Elastic constant C33, maximum zone-centre phonon frequency without LO shift and elastic constant C11 of selected crystals that contain phosphorus

For 9 crystals that contain phosphorus we give the elastic constant C33, maximum zone-centre phonon frequency without LO shift and elastic constant C11. All values were computed with PET-MAD-S 1.6 using UPET.

\begin{tabular}{lrrrr}
\hline
crystal & structure & C33 (GPa) & max. phonon at Γ, no LO shift (cm⁻¹) & C11 (GPa) \\
\hline
AlIn4Sb3P2 & R3m & 97.3 & 318 & 85.66 \\
GaIn4As3P2 & R3m & 118.0 & 345 & 104.57 \\
ZnPbP2 & P-4m2 & 89.7 & 302 & 115.21 \\
InBAsP & P3m1 & 231.0 & 687 & 136.37 \\
Al2AsP & P-4m2 & 111.9 & 409 & 139.76 \\
Al4AsP3 & P-4m2 & 117.0 & 469 & 145.78 \\
Al5AsP4 & R3m & 158.3 & 479 & 147.45 \\
Nb2Mo2P3C & P3m1 & 446.3 & 514 & 323.08 \\
B5SbAsP3 & R3m & 372.1 & 783 & 332.91 \\
\hline
\end{tabular}

On the whole, the elastic constant C33 is higher where the maximum zone-centre phonon frequency without LO shift is higher. InBAsP and Nb2Mo2P3C go against this: InBAsP has the higher maximum zone-centre phonon frequency without LO shift (687 cm⁻¹ against 514 cm⁻¹), yet its elastic constant C33 is lower (231.0 GPa against 446.3 GPa).